# Results for crystals of space group P4mm that contain antimony: mean nearest-neighbour distance, formation energy and density

GPAW calculations at the PBE+D3(BJ) level provide the mean nearest-neighbour distance, formation energy and density listed here for 7 crystals of space group P4mm that contain antimony. No calculation is involved in the mean atomic mass, which is taken from the formula.

```json
[
  {"crystal": "KNbSb2O6", "mean nearest-neighbour distance (Å)": 2.0781, "mean atomic mass (u)": 47, "formation energy (eV/atom)": -1.71, "density (g/cm³)": 5.0},
  {"crystal": "NaNbSb2O6", "mean nearest-neighbour distance (Å)": 2.0696, "mean atomic mass (u)": 46, "formation energy (eV/atom)": -1.70, "density (g/cm³)": 5.2},
  {"crystal": "CuSbSe2", "mean nearest-neighbour distance (Å)": 2.5438, "mean atomic mass (u)": 86, "formation energy (eV/atom)": -0.02, "density (g/cm³)": 6.3},
  {"crystal": "In2BiSb", "mean nearest-neighbour distance (Å)": 3.0514, "mean atomic mass (u)": 140, "formation energy (eV/atom)": 0.00, "density (g/cm³)": 8.2},
  {"crystal": "Ga2BiSb", "mean nearest-neighbour distance (Å)": 2.8677, "mean atomic mass (u)": 118, "formation energy (eV/atom)": 0.01, "density (g/cm³)": 7.9},
  {"crystal": "Al2BiSb", "mean nearest-neighbour distance (Å)": 2.7949, "mean atomic mass (u)": 96, "formation energy (eV/atom)": 0.08, "density (g/cm³)": 6.0},
  {"crystal": "Zn2HgSbP", "mean nearest-neighbour distance (Å)": 2.6106, "mean atomic mass (u)": 97, "formation energy (eV/atom)": 0.15, "density (g/cm³)": 7.0}
]
```

Of all entries, In2BiSb has the largest mean nearest-neighbour distance, at 3.0514 Å, and NaNbSb2O6 the smallest, at 2.0696 Å. Crystals with a larger mean nearest-neighbour distance mostly have a higher mean atomic mass as well. Al2BiSb and Zn2HgSbP go against this tendency. The mean nearest-neighbour distance of Al2BiSb is larger (2.7949 Å against 2.6106 Å), but its mean atomic mass is lower (96 u against 97 u). The series Al2BiSb 2.7949 Å, Ga2BiSb 2.8677 Å, In2BiSb 3.0514 Å changes one element down a group, and each step raises the mean nearest-neighbour distance.